# Computed values of densities of states near the Fermi level for crystals of space group P-6m2 that contain tellurium

For 12 crystals of space group P-6m2 that contain tellurium, the densities of states near the Fermi level were computed at the rev-vdW-DF2 level with CP2K. The results are collected in the table. The crystal structures were relaxed beforehand with PBE+D3(BJ). The mean atomic mass given in the table is derived from the formula, not from the calculations.

```
crystal	mean atomic mass (u)	DOS within 0.2 eV of the Fermi level (states/eV per atom)
TaWTe2S2	114.02	0.61
TaMoTe2S2	99.37	0.58
TaSnTe2S2	103.16	0.56
TaTeS	113.54	1.11
TaReTe2S2	114.41	0.59
ReTeS	115.29	0.88
VReTe2S2	92.75	0.53
TaNbTe2S2	98.86	1.07
ZnSnTe2	109.82	0.22
CdSnTe2	121.58	0.27
ReWTe2S2	114.89	0.41
SnTeS	92.79	0.43
```

Within this set of crystals, the mean atomic mass shows no evident dependence on the density of states near the Fermi level.